Calculated shear modulus, volume per atom, elastic constant C12 and elastic constant C44 of crystals of two elements

For this report I calculated the shear modulus, volume per atom, elastic constant C12 and elastic constant C44 of 8 crystals of two elements with r2SCAN+D3(BJ)-ATM, using the unnamed plane-wave code, and the results are collected in the table.

| crystal | shear modulus (GPa) | volume per atom (Å³) | C12 (GPa) | C44 (GPa) |
|---|---|---|---|---|
| MgTe (rock salt) | 35.67 | 25.9 | 27 | 34.91 |
| AlAs (wurtzite) | 43.85 | 22.6 | 53 | 35.73 |
| RuSe2 (Pa-3) | 105.68 | 17.6 | 59 | 86.33 |
| InSb (zinc blende) | 22.81 | 34.7 | 35 | 29.99 |
| IrO2 (rutile) | 107.52 | 10.6 | 286 | 116.74 |
| GaSe (P6_3/mmc) | 18.71 | 24.8 | 26 | 7.86 |
| SnO2 (rutile) | 98.60 | 12.0 | 180 | 100.43 |
| VO2 (rutile) | 123.34 | 9.7 | 238 | 133.11 |

Crystals with a higher elastic constant C44 mostly have a smaller volume per atom, though this is a tendency and not a strict rule. I noticed at least one case that does not fit. With 34.91 GPa, the elastic constant C44 of MgTe is higher than the 7.86 GPa of GaSe, but the volume per atom of MgTe is larger, at 25.9 Å³ against 24.8 Å³. The 3 crystals that contain oxygen have a mean volume per atom of 10.8 Å³, while the others have a mean of 25.1 Å³.